We calculated the net spin moments per atom for 8 crystals that contain ruthenium with r2SCAN+rVV10 in VASP, and the results are listed below. Before these calculations, the crystal structures had been relaxed with a different method, PBE. Unlike the other columns, the mean atomic mass is not calculated from the crystal structure but from the formula alone.

```
crystal     structure  mean atomic mass (u)  net moment per atom (μB)
Co3RuSi3Ge         R3                    54                      0.18
PdRuSi          P-62m                    79                      0.20
NbRuO4           Cmmm                    43                      0.21
LaRu3Sn2       P6/mmm                   113                      0.26
VRuSi           P-62m                    60                      0.40
MgRuO3           Pnma                    35                      0.40
MgRuO3           C2/c                    35                      0.40
FeCo3Ni3Ru      P-4m2                    64                      1.52
```

The largest net spin moment per atom belongs to FeCo3Ni3Ru (1.52 μB), and the smallest to Co3RuSi3Ge (0.18 μB). In this table, the mean atomic mass and the net spin moment per atom are not related in any clear way.